This table gives calculated values of in-plane Young's modulus, effective hole mass and mean nearest-neighbour distance for 7 sheets that contain hafnium. The calculations were done with PBEsol in VASP 6.6.1.

```
crystal   in-plane Young's modulus (N/m)  hole mass (mₑ)  mean nearest-neighbour distance (Å)
ZrHf2Se6                           68.07            0.16                                2.655
HfSe2                              70.04            0.16                                2.654
Hf3Se2S4                           77.15            0.18                                2.549
Hf3SeS5                            79.27            0.23                                2.534
HfS2                               81.45            0.24                                2.527
ZrHf2S6                            79.32            0.24                                2.529
HfS3                               98.34            0.44                                2.327
```

The 4 crystals that contain selenium have a mean effective hole mass of 0.18 mₑ, while the rest have a mean of 0.31 mₑ. Broadly speaking, where the mean nearest-neighbour distance is larger, the effective hole mass is smaller.